### How crystals of space group P6_3mc compare in shear modulus, mean nearest-neighbour distance, elastic constant C13 and elastic constant C33

Using UPET and PET-OMat-S, we calculated the shear modulus, mean nearest-neighbour distance, elastic constant C13 and elastic constant C33 for 8 crystals of space group P6_3mc, and the table shows the results.

<table>
<tr><th>crystal</th><th>shear modulus (GPa)</th><th>mean nearest-neighbour distance (Å)</th><th>C13 (GPa)</th><th>C33 (GPa)</th></tr>
<tr><td>K6ZnTe4</td><td>7</td><td>3.1808</td><td>11</td><td>18.59</td></tr>
<tr><td>LiMgSb</td><td>16</td><td>2.8560</td><td>14</td><td>40.30</td></tr>
<tr><td>CdPbSe2</td><td>7</td><td>2.7530</td><td>17</td><td>60.17</td></tr>
<tr><td>Ga4SbAs3</td><td>34</td><td>2.5191</td><td>19</td><td>117.66</td></tr>
<tr><td>CaAuSb</td><td>24</td><td>2.9030</td><td>26</td><td>37.24</td></tr>
<tr><td>Na6MnO4</td><td>20</td><td>2.2182</td><td>33</td><td>77.24</td></tr>
<tr><td>MgHgS2</td><td>18</td><td>2.5037</td><td>35</td><td>86.19</td></tr>
<tr><td>ZrTaAlC</td><td>100</td><td>2.3869</td><td>86</td><td>273.65</td></tr>
</table>

Of all the crystals here, ZrTaAlC has the highest elastic constant C13 (86 GPa) and K6ZnTe4 the lowest (11 GPa). Crystals with a larger mean nearest-neighbour distance tend to have a lower elastic constant C13, though not in every case. Compare CaAuSb with CdPbSe2. CaAuSb has a larger mean nearest-neighbour distance, 2.9030 Å against 2.7530 Å, and still its elastic constant C13, at 26 GPa, is higher than that of CdPbSe2, at 17 GPa.